### Table of mean nearest-neighbour distance, band gap and density for crystals of space group Cm that contain sulfur

For 11 crystals of space group Cm that contain sulfur, the mean nearest-neighbour distance, band gap and density were calculated with PBEsol, using VASP. The results are given in the table below.

<table>
<tr><th>crystal</th><th>mean nearest-neighbour distance (Å)</th><th>band gap (eV)</th><th>density (g/cm³)</th></tr>
<tr><td>Mg3Pb3Se2S4</td><td>2.71</td><td>0.87</td><td>6.00</td></tr>
<tr><td>Zr4Te3SeS4</td><td>2.64</td><td>0.00</td><td>5.19</td></tr>
<tr><td>KNaAg4S3</td><td>2.61</td><td>0.00</td><td>5.19</td></tr>
<tr><td>Cd5PbTeSe2S3</td><td>2.60</td><td>0.66</td><td>5.52</td></tr>
<tr><td>Mg5HgTe3Se2S</td><td>2.60</td><td>1.28</td><td>4.25</td></tr>
<tr><td>Mg5PbTeSe4S</td><td>2.59</td><td>1.42</td><td>3.92</td></tr>
<tr><td>Mg2Zn2Te3S</td><td>2.53</td><td>1.06</td><td>4.43</td></tr>
<tr><td>Ti5Se3S</td><td>2.51</td><td>0.00</td><td>5.49</td></tr>
<tr><td>ZnCd3Se3S</td><td>2.51</td><td>0.58</td><td>5.40</td></tr>
<tr><td>ZnIn2SeS3</td><td>2.40</td><td>1.20</td><td>4.61</td></tr>
<tr><td>Al3GaS6</td><td>2.29</td><td>1.68</td><td>3.06</td></tr>
</table>

The highest density in the table belongs to Mg3Pb3Se2S4, at 6.00 g/cm³, and the lowest to Al3GaS6, at 3.06 g/cm³. The density broadly runs against the band gap: where the band gap is larger, the density is mostly lower. One exception concerns Mg3Pb3Se2S4 and Zr4Te3SeS4. The band gap is larger for Mg3Pb3Se2S4 (0.87 eV) than for Zr4Te3SeS4 (0.00 eV), while the density of Mg3Pb3Se2S4, at 6.00 g/cm³, is higher than that of Zr4Te3SeS4, at 5.19 g/cm³.